# Films with (111) faces and their calculated surface energy, density of states near the Fermi level and work function

Calculated values of the surface energy, density of states near the Fermi level and work function for 7 films with (111) faces are summarized below. The calculations used PBEsol as implemented in GPAW.

\begin{tabular}{lrrrrr}
\hline
crystal & crystal structure & film & surface energy (J/m²) & DOS within 0.2 eV of the Fermi level (states/eV per atom) & work function (eV) \\
\hline
Cs2IrCl6(111) & Fm-3m & 17.5 Å & 0.08 & 0.761 & 5.62 \\
Rb2WCl6(111) & Fm-3m & 17.0 Å & 0.08 & 1.195 & 4.00 \\
SrBi3(111) & Cu3Au type & 14.4 Å & 0.46 & 0.611 & 3.70 \\
Cu(111) & fcc & 12.4 Å & 1.59 & 0.313 & 5.00 \\
CoSi2(111) & fluorite & 15.3 Å & 1.72 & 0.458 & 5.15 \\
Au(111) & bcc & 3.7 Å & 1.79 & 0.354 & 4.61 \\
W(111) & bcc & 10.9 Å & 3.87 & 0.471 & 4.23 \\
\hline
\end{tabular}

A higher density of states near the Fermi level is mostly accompanied by a lower surface energy in this set, though not in every case. W(111) runs against this trend. Its density of states near the Fermi level is higher than that of Cu(111) (0.471 states/eV per atom against 0.313 states/eV per atom), yet its surface energy is higher (3.87 J/m² against 1.59 J/m²). Of all entries, Rb2WCl6(111) shows the highest density of states near the Fermi level and Cu(111) the lowest, at 1.195 states/eV per atom and 0.313 states/eV per atom respectively.